## Crystals that contain tellurium: volume per atom and density

In this section we compare 9 crystals that contain tellurium. With PBE in VASP, we calculate their volume per atom and density, which the table lists. We obtain the mean atomic mass from the formula, not from the calculations.

```
crystal            structure  mean atomic mass (u)  volume per atom (Å³)  density (g/cm³)
Mg2Cd3Te5                R3m                102.38                  35.5              4.8
SnTe5                    R32                126.12                  32.4              6.5
HoAlTe3     cubic perovskite                114.94                  30.1              6.3
SiTe3               P6_3/mmc                102.72                  28.8              5.9
Si2Te4S                  P-1                 85.52                  27.9              5.1
BeTe3               P6_3/mmc                 97.95                  27.5              5.9
ZnBe2Te5                P3m1                 90.18                  27.1              5.5
ZnBe2Te2Se              Cmmm                 69.60                  22.6              5.1
Zn3BeTe               P4/nmm                 66.55                  21.4              5.2
```

As a rule, the table shows a higher mean atomic mass for crystals whose volume per atom is larger. The trend breaks for Mg2Cd3Te5 and HoAlTe3. Although the volume per atom of Mg2Cd3Te5 is larger (35.5 Å³, compared with 30.1 Å³ for HoAlTe3), the mean atomic mass of Mg2Cd3Te5 is lower (102.38 u, compared with 114.94 u). Averaged over the 3 crystals that contain zinc, the volume per atom is 23.7 Å³. For the remaining crystals, the mean is 30.4 Å³.